This table contains calculated minimum optical phonon frequency, mean nearest-neighbour distance and maximum zone-centre phonon frequency without LO shift for 13 crystals of space group P4/mmm. Method: SevenNet-l3i5. Program: SevenNet 0.13.0.

| crystal | min. optical phonon at Γ (cm⁻¹) | mean nearest-neighbour distance (Å) | max. phonon at Γ, no LO shift (cm⁻¹) |
|---|---|---|---|
| TaWC2 | −76.7 | 2.2172 | 440.6 |
| Sr2FeBiO6 | −91.5 | 2.1801 | 688.5 |
| NaEuTl2 | 37.0 | 3.3590 | 119.6 |
| NaInO | 62.2 | 2.2860 | 294.0 |
| Sr3Ti2PbO9 | −248.4 | 2.1473 | 726.7 |
| Al8CoNi3 | 68.9 | 2.4392 | 333.1 |
| KNaTa2O6 | −48.6 | 2.1621 | 835.5 |
| La6ZnSnC2 | −104.3 | 2.8231 | 337.9 |
| Al4CuRh | −59.1 | 2.5385 | 379.2 |
| RbKZn2F6 | 88.6 | 2.2433 | 407.1 |
| CsTi2InO6 | −223.0 | 2.1092 | 774.9 |
| Ca2ZrSnO6 | −219.1 | 2.2155 | 818.7 |
| Cu6AuSn | 75.2 | 2.6856 | 207.6 |

The mean nearest-neighbour distance is largest for NaEuTl2 (3.3590 Å) and smallest for CsTi2InO6 (2.1092 Å). The table shows a tendency for the mean nearest-neighbour distance to be smaller in crystals whose maximum zone-centre phonon frequency without LO shift is higher. The tendency does not hold in every case. Compare KNaTa2O6 and CsTi2InO6: the former has the higher maximum zone-centre phonon frequency without LO shift (835.5 cm⁻¹ against 774.9 cm⁻¹), but its mean nearest-neighbour distance is larger (2.1621 Å against 2.1092 Å). In the phonon frequencies listed here, a negative value represents an imaginary frequency, and an imaginary frequency means the structure is unstable in the given form.